### Electron affinity, ionisation energy and minimum direct gap for a set of films with (100) faces

Each row gives one of 19 films with (100) faces. The columns hold the electron affinity, ionisation energy and minimum direct gap, as calculated with PBE in CP2K 2026.2. Structures were relaxed beforehand with PBEsol.

```
crystal         crystal structure                    film  electron affinity (eV)  ionisation energy (eV)  minimum direct gap (eV)
ZrHfO4(100)                 I-4m2                   4.0 Å                    2.96                     7.5                     4.82
ZrO2(100)                       –  10 Å, O at the surface                    3.76                     7.4                     3.61
Al2In3P5(100)               I-4m2                   8.1 Å                    4.13                     5.4                     1.52
CdPb3Te4(100)                C2/m                  21.9 Å                    3.54                     4.1                     0.69
Cd2PbS3(100)                 Imm2                   6.3 Å                    3.48                     5.0                     1.75
In3As2N(100)                 Imm2                   6.0 Å                    4.29                     5.0                     0.82
AlBN2(100)                 Pmn2_1                   7.1 Å                    2.33                     5.3                     2.98
ScGaO3(100)                  C2/m                  18.8 Å                    2.94                     6.5                     3.55
SrHfO3(100)                I4/mcm                   5.7 Å                    1.61                     5.3                     3.90
AlGaInSb3(100)               Imm2                   4.4 Å                    3.94                     4.9                     0.95
YSc4N5(100)                  C2/m                   9.3 Å                    3.17                     3.8                     0.67
TaBO4(100)               I4_1/amd                   9.3 Å                    4.37                     7.4                     3.19
Al3Ga2Sb5(100)                 C2                  19.4 Å                    4.01                     4.6                     0.62
ScBS3(100)                  I-4m2                   3.4 Å                    4.52                     5.6                     1.07
HfGeO4(100)                  Cmmm                  13.0 Å                    6.90                     8.0                     1.10
LaTaSi2O8(100)              I-4m2                   6.9 Å                    4.13                     7.3                     3.24
HfCdAs2O8(100)              I-4m2                   3.4 Å                    4.90                     6.9                     2.05
AlPO4(100)                    I-4                   5.1 Å                    2.63                     8.4                     5.76
RuWO4(100)                P-42_1m                   4.8 Å                    4.92                     5.1                     0.17
```

Of all entries, AlPO4(100) shows the largest minimum direct gap (5.76 eV). The smallest minimum direct gap belongs to RuWO4(100) (0.17 eV). Sorting by ionisation energy roughly sorts by minimum direct gap in the same direction. The match is not exact. Compare HfGeO4(100) with SrHfO3(100). The ionisation energy of HfGeO4(100) is higher, at 8.0 eV versus 5.3 eV. Its minimum direct gap, at 1.10 eV versus 3.90 eV, is smaller all the same. Split the table into the 10 crystals that contain oxygen and the rest. The mean minimum direct gap is 3.14 eV for the first group and 1.23 eV for the second.